Computed density of states near the Fermi level, mean nearest-neighbour distance and work function of films with (001) faces

For 9 films with (001) faces I computed density of states near the Fermi level, mean nearest-neighbour distance and work function at the PBEsol level in VASP. The table gives the values.

\begin{tabular}{lrrrrr}
\hline
crystal & crystal structure & film & DOS within 0.2 eV of the Fermi level (states/eV per atom) & mean nearest-neighbour distance (Å) & work function (eV) \\
\hline
Mg2Mn3O5(001) & – & 11 Å, Mg at the surface & 0.3 & 2.13 & 2.35 \\
ZrC(001) & – & 9 Å, Zr at the surface & 0.2 & 2.29 & 4.01 \\
FeNi(001) & C2/m & 4.3 Å & 1.1 & 2.34 & 4.27 \\
PdSe2(001) & Pa-3 & 9.3 Å & 0.6 & 2.45 & 4.78 \\
Co4Rh3Ru2(001) & – & 12 Å, Ru at the surface & 1.5 & 2.50 & 4.73 \\
NbWSi4(001) & I4\_1/amd & 12.0 Å & 0.4 & 2.56 & 4.32 \\
Pd3Ir2(001) & Immm & 20.3 Å & 1.5 & 2.67 & 5.01 \\
ScBi(001) & rock salt & 15.0 Å & 0.2 & 2.93 & 4.20 \\
In(001) & – & 9 Å, In at the surface & 0.6 & 3.27 & 4.05 \\
\hline
\end{tabular}

The largest value of work function in this set, 5.01 eV, is that of Pd3Ir2(001). The smallest, 2.35 eV, is that of Mg2Mn3O5(001). In most cases I see a larger work function go along with a higher density of states near the Fermi level. An exception is Mg2Mn3O5(001): its density of states near the Fermi level (0.3 states/eV per atom) is higher than that of ScBi(001) (0.2 states/eV per atom), yet its work function (2.35 eV) is smaller than that of ScBi(001) (4.20 eV).